### Density and volume per atom across crystals of space group Cmmm that contain molybdenum, computed values

For 12 crystals of space group Cmmm that contain molybdenum we computed the density and volume per atom with PBE in VASP, and the results are collected in the table. The mean atomic mass is not a calculated property here. It is taken straight from the composition given by the formula.

| crystal | density (g/cm³) | volume per atom (Å³) | mean atomic mass (u) |
|---|---|---|---|
| MoH6 | 2.7 | 8.96 | 15 |
| W2MoC4 | 9.1 | 13.28 | 73 |
| TiMo3Si8 | 5.6 | 13.73 | 47 |
| TiMoSi4 | 5.1 | 13.89 | 43 |
| Mo5Si | 9.2 | 15.33 | 85 |
| CuMo7 | 9.9 | 15.40 | 92 |
| TiMoGe4 | 7.6 | 15.76 | 72 |
| W3Mo | 16.8 | 16.04 | 162 |
| Mo | 9.3 | 17.19 | 96 |
| TiMoSe4 | 5.7 | 22.47 | 77 |
| NdMo | 8.7 | 22.86 | 120 |
| TiMoTe3 | 6.4 | 27.21 | 105 |

There is a tendency in the table: a larger volume per atom mostly comes with a higher mean atomic mass. Compare TiMoSi4 with W2MoC4. Although TiMoSi4 has a larger volume per atom (13.89 Å³ versus 13.28 Å³), its mean atomic mass is lower (43 u versus 73 u). For TiMoGe4 the volume per atom is 15.76 Å³, for W3Mo it is 16.04 Å³, almost the same. Their mean atomic mass, on the other hand, is 72 u and 162 u.

With PBE, calculated volumes usually come out a little larger than measured, so the densities are a little too low.